### Band gap, elastic constant C44 and elastic constant C12 for a set of crystals that contain indium

Calculations with PBEsol in GPAW provided the band gap, elastic constant C44 and elastic constant C12 of 6 crystals that contain indium, which are summarized in the table below.

| crystal | structure | band gap (eV) | C44 (GPa) | C12 (GPa) |
|---|---|---|---|---|
| InTe | I4/mcm | 0.0 | 19 | 10.96 |
| GaIn | CsCl type | 0.0 | 13 | 52.28 |
| LaIn | CsCl type | 0.0 | 41 | 49.53 |
| Sc3InN4 | P4/mmm | 0.3 | 143 | 85.10 |
| InAlN2 | P4/mmm | 1.2 | 175 | 68.45 |
| Al5InN6 | P4/mmm | 2.2 | 231 | 40.97 |

When the crystals are compared pairwise, the one with the higher elastic constant C44 mostly has the larger band gap too. Crystals that contain nitrogen, of which there are 3, show a mean band gap of 1.2 eV, while the other crystals average 0.0 eV. The band gaps from PBEsol are generally somewhat smaller than measured band gaps.